### Tabulated electron affinity, ionisation energy and band gap of films with (001) faces

This table collects the electron affinity, ionisation energy and band gap of 6 films with (001) faces. Each value was calculated in CP2K with LDA. Before these calculations, all structures were relaxed with PBE.

| crystal | crystal structure | film | electron affinity (eV) | ionisation energy (eV) | band gap (eV) |
|---|---|---|---|---|---|
| PbSeO3(001) | P2_1/m | 12.8 Å | 2.966 | 6.07 | 3.107 |
| Mg2ZnO3(001) | Immm | 13.6 Å | 3.342 | 4.57 | 1.229 |
| Na2SO4(001) | Fddd | 9.4 Å | 2.715 | 7.09 | 4.380 |
| KSbSe2(001) | P2/c | 6.3 Å | 4.092 | 5.10 | 1.012 |
| MgTi2O5(001) | Cmcm | 5.1 Å | 3.720 | 6.32 | 2.600 |
| MgTiO3(001) | C2/m | 5.9 Å | 3.628 | 6.98 | 3.348 |

With 4.092 eV, the electron affinity of KSbSe2(001) is the largest in the table. That of Na2SO4(001), 2.715 eV, is the smallest. For most pairs of crystals, the one with the larger electron affinity has the smaller band gap. MgTi2O5(001) and Mg2ZnO3(001) run against this tendency. MgTi2O5(001) has the larger electron affinity of the two (3.720 eV and 3.342 eV), while its band gap is larger (2.600 eV and 1.229 eV).